# Maximum atomic spin moment, change in volume per atom and maximum gap near the Fermi level, calculated for manganese-doped crystals

The table gives maximum atomic spin moment, change in volume per atom and maximum gap near the Fermi level for 11 manganese-doped crystals, calculated with HSE06 in the unnamed plane-wave code.

| crystal | crystal structure | defect | max. spin moment of an atom (μB) | change in volume (%) | max. gap near the Fermi level (eV) |
|---|---|---|---|---|---|
| ZnTe | zinc blende | Mn-doped, cell of 32 atoms | 4.612 | 0.75 | 2.1 |
| CdSe | wurtzite | Mn-doped, cell of 36 atoms | 4.567 | -0.60 | 1.5 |
| ZnSe | wurtzite | Mn-doped, cell of 36 atoms | 4.529 | 0.67 | 2.3 |
| ZnS | zinc blende | Mn-doped, cell of 32 atoms | 4.451 | 0.75 | 3.1 |
| Cu2ZnSnS4 | I-4 | Mn-doped, cell of 32 atoms | 4.433 | 0.78 | 1.4 |
| BaSi2 | Pnma | Mn-doped, cell of 24 atoms | 4.370 | 0.11 | 0.6 |
| Mg2PN3 | Cmc2_1 | Mn-doped, cell of 48 atoms | 4.224 | 0.31 | 4.4 |
| Sc4C3 | I-43d | Mn-doped, cell of 28 atoms | 3.678 | -0.96 | 0.6 |
| ZrO2 | P2_1/c | Mn-doped, cell of 24 atoms | 2.779 | -2.29 | 3.3 |
| Si3N4 | P31c | Mn-doped, cell of 56 atoms | 2.632 | 0.75 | 2.0 |
| ScVO4 | I4_1/a | Mn-doped, cell of 24 atoms | 1.691 | -0.35 | 3.2 |

Knowing the maximum gap near the Fermi level of a crystal here says little about its maximum atomic spin moment.